Formation energy and bulk modulus of crystals that contain ruthenium

For 10 crystals that contain ruthenium, the table gives the formation energy and bulk modulus as calculated with PET-OMat-S in UPET 0.3.1.

| crystal | structure | formation energy (eV/atom) | bulk modulus (GPa) |
|---|---|---|---|
| Ru3Sn2 | R-3m | 0.088 | 151.6 |
| Ru4SiGe3 | R3 | -0.331 | 172.3 |
| Al6NiPt3Ru2 | Cm | -0.855 | 185.0 |
| Ru4Si3Ge | R3 | -0.514 | 187.4 |
| Ta3Co3RuGe | R3 | -0.079 | 195.9 |
| Ru2SiGe | P4/mmm | -0.393 | 226.2 |
| NiCu2Ir2Ru3 | C222 | 0.151 | 241.2 |
| NiIrRu | P3m1 | 0.071 | 264.3 |
| TaCoIrRu | Pmmm | -0.381 | 264.7 |
| RuRe3 | P2_1/m | 0.059 | 322.0 |

The formation energy does not follow the bulk modulus in any evident way in this table. With bulk modulus values of 264.3 GPa and 264.7 GPa, NiIrRu and TaCoIrRu are nearly alike in this respect, yet their formation energy is 0.071 eV/atom and -0.381 eV/atom, respectively.